# The defect formation energy, outward shift of the neighbours and maximum shift of a host atom of point defects in crystals that contain selenium

Here we look at 14 point defects in crystals that contain selenium. For each one, the table gives the defect formation energy, outward shift of the neighbours and maximum shift of a host atom as calculated with r2SCAN using VASP.

| crystal | crystal structure | defect | defect formation energy (eV) | mean outward shift of neighbours (Å) | max. shift of a host atom (Å) |
|---|---|---|---|---|---|
| MgIn4CdSe8 | F-43m | Se vacancy (next to 1 Cd and 3 In), cell of 27 atoms | 3.06 | 0.69 | 1.86 |
| Bi2SeO2 | I4/mmm | Bi vacancy, cell of 24 atoms | 4.46 | 0.18 | 0.18 |
| Cd2SeS | R-3m | Se vacancy, cell of 27 atoms | 2.31 | 0.16 | 0.16 |
| CdPb3Se3S | R3m | Pb-on-Cd antisite, cell of 32 atoms | 0.06 | 0.13 | 0.13 |
| Cd5SeS4 | R3m | Se-on-S antisite (site 2 of 4), cell of 30 atoms | 0.12 | 0.08 | 0.09 |
| Cr4AlCuSe8 | F-43m | Cu-on-Se antisite (next to 3 Cr and 1 Cu), cell of 28 atoms | 3.55 | 0.07 | 0.29 |
| ZrSe2 | P2_1/c | Se vacancy (4-fold site), cell of 23 atoms | 1.14 | 0.07 | 0.22 |
| Cr4Se3S3 | R3 | Cr vacancy (site 1 of 4), cell of 29 atoms | 4.31 | 0.03 | 0.10 |
| Sn3Se2S4 | – | Se-on-Sn antisite (next to 5 S and 1 Se), sheet, cell of 27 atoms | 2.51 | −0.02 | 0.03 |
| MgSe | rock salt | Se vacancy, cell of 53 atoms | 4.49 | −0.09 | 0.09 |
| LaCuSeO | P4/nmm | Cu-on-Se antisite, cell of 32 atoms | 3.89 | −0.11 | 0.11 |
| MgSe2O5 | Pbcn | O vacancy (site 2 of 3), cell of 31 atoms | 2.65 | −0.13 | 0.18 |
| ZnBeSe2 | R3m | Be-on-Zn antisite, cell of 28 atoms | −0.29 | −0.16 | 0.16 |
| Ge4Te3Se | Pm | Te vacancy (site 2 of 2), cell of 31 atoms | 2.08 | −0.33 | 0.92 |

The highest defect formation energy belongs to the Se vacancy in MgSe, at 4.49 eV. At the other end sits the Be-on-Zn antisite in ZnBeSe2, whose defect formation energy of −0.29 eV is the lowest in the table. Within this table, knowing the outward shift of the neighbours of a crystal does not help to predict its defect formation energy in any clear way. The 3 crystals that contain oxygen have a mean defect formation energy of 3.67 eV. For the others, the mean is 2.12 eV.